Using VASP at the PBEsol level, we calculated the distance to the site's neighbours, density of states near the Fermi level and substitution energy of 15 point defects in crystals that contain silicon. The table summarizes the results.

```
crystal     crystal structure                      defect  mean distance to neighbours (Å)  DOS within 0.4 eV of the Fermi level (states/eV per atom)  substitution energy (eV)
WSi2                   I4/mmm  Ta-doped, cell of 27 atoms                            2.628                                                        0.2                     -0.18
Hf2ZnCuSi4              P-4m2  Cd-doped, cell of 32 atoms                            2.620                                                        0.2                      1.05
Pd2Si                   P-62m  Ge-doped, cell of 27 atoms                            2.511                                                        0.2                      0.77
SrAl2Si2                P-3m1  In-doped, cell of 30 atoms                            2.706                                                        0.2                      1.06
Pt2Si                  I4/mmm  Sb-doped, cell of 24 atoms                            2.627                                                        0.3                      2.15
CdSiTeC                  P3m1  Al-doped, cell of 36 atoms                            1.898                                                        0.3                     -0.63
Hf2SiAs3                P-4m2   P-doped, cell of 24 atoms                            2.636                                                        0.3                     -0.43
NiSi2                fluorite  Sb-doped, cell of 24 atoms                            2.459                                                        0.3                      1.82
Zr3TiSi4                   Pm  In-doped, cell of 32 atoms                            2.784                                                        0.4                      1.98
Ga4SiPb                   R3m  Cd-doped, cell of 24 atoms                            2.949                                                        0.4                     -0.07
V5SiB2                 I4/mcm   C-doped, cell of 32 atoms                            1.879                                                        0.4                      0.34
ScNbSi4                I4/mmm  Mo-doped, cell of 24 atoms                            2.631                                                        0.6                      0.91
TiSi                     Cmmm  Sb-doped, cell of 32 atoms                            2.845                                                        0.6                      1.14
Ti4Si3Ge                 Fmmm  Ni-doped, cell of 32 atoms                            2.683                                                        0.6                     -0.36
CoNiSi           half-Heusler  Bi-doped, cell of 24 atoms                            2.464                                                        1.3                      1.98
```

With 2.949 Å, Cd-doped Ga4SiPb shows the largest distance to the site's neighbours. C-doped V5SiB2 shows the smallest, with 1.879 Å. No consistent trend connects the density of states near the Fermi level with the distance to the site's neighbours here. For the 3 crystals that contain titanium, the distance to the site's neighbours averages 2.771 Å, compared with 2.501 Å for the rest. Defect energies are referenced to the pure elements as reservoirs for exchanged atoms, and all defects are neutral.